Calculated density and volume per atom of crystals of the CsCl type that contain platinum

We calculate the density and volume per atom of 16 crystals of the CsCl type that contain platinum with MACE-MPA-0, using MACE 0.3.16, and collect the results in the table below. Note the difference in origin: the calculations give the other values, while the formula gives the mean atomic mass.

| crystal | mean atomic mass (u) | density (g/cm³) | volume per atom (Å³) |
|---|---|---|---|
| LiPt | 101.01 | 13.1 | 12.9 |
| AlPt | 111.03 | 12.6 | 14.6 |
| PtSi | 111.58 | 12.8 | 14.5 |
| TiPt | 121.47 | 12.5 | 16.1 |
| VPt | 123.01 | 13.6 | 15.1 |
| MnPt | 125.01 | 13.7 | 15.1 |
| NiPt | 126.89 | 15.6 | 13.5 |
| CoPt | 127.01 | 15.4 | 13.7 |
| CuPt | 129.31 | 15.6 | 13.8 |
| ZnPt | 130.23 | 14.9 | 14.6 |
| ZrPt | 143.15 | 12.5 | 19.0 |
| HfPt | 186.79 | 16.7 | 18.5 |
| TaPt | 188.01 | 18.3 | 17.1 |
| PtIr | 193.65 | 20.6 | 15.6 |
| AuPt | 196.03 | 19.2 | 17.0 |
| PtBi | 202.03 | 15.4 | 21.8 |

- As the volume per atom rises, the mean atomic mass tends to rise too.
- Compare TiPt and CuPt: the volume per atom is 16.1 Å³ for TiPt and 13.8 Å³ for CuPt, while the mean atomic mass is 121.47 u and 129.31 u. So TiPt has the larger volume per atom but a lower mean atomic mass.
- The trend also fails for AlPt and NiPt. Here AlPt reaches a larger volume per atom than NiPt does (14.6 Å³ and 13.5 Å³), while the mean atomic mass of AlPt is lower than that of NiPt (111.03 u and 126.89 u).
- Go down the group in TiPt 16.1 Å³, ZrPt 19.0 Å³, HfPt 18.5 Å³, and the volume per atom changes direction along the way.